Table of density and Fermi velocity for crystals that contain silicon

Listed are 13 crystals that contain silicon with their density and Fermi velocity, all calculated with PBE as implemented in Quantum ESPRESSO 7.5.

\begin{tabular}{lrr}
\hline
crystal & density (g/cm³) & mean Fermi velocity (×10⁵ m/s) \\
\hline
HfWSiC (R3m) & 11.6 & 3.76 \\
NiIrSi2 (Pmm2) & 10.0 & 5.31 \\
PtSi (zinc blende) & 9.3 & 9.46 \\
HfCoSi (half-Heusler) & 9.1 & 1.79 \\
ZrTaSi2 (Pmm2) & 8.0 & 5.59 \\
MnCo2Si (Heusler) & 7.5 & 5.18 \\
Ni2Si (I4/mmm) & 6.4 & 5.98 \\
TiNbSiGe (Pmmm) & 6.3 & 4.60 \\
ZrTiSi2 (Pmm2) & 4.9 & 4.24 \\
BaSi (Cmcm) & 4.3 & 2.87 \\
SiBC (P-6m2) & 2.9 & 12.63 \\
CaSi (Cmcm) & 2.4 & 3.71 \\
CaAlSi (P-6m2) & 2.4 & 6.50 \\
\hline
\end{tabular}

The table gives no sign of a systematic relation between density and Fermi velocity.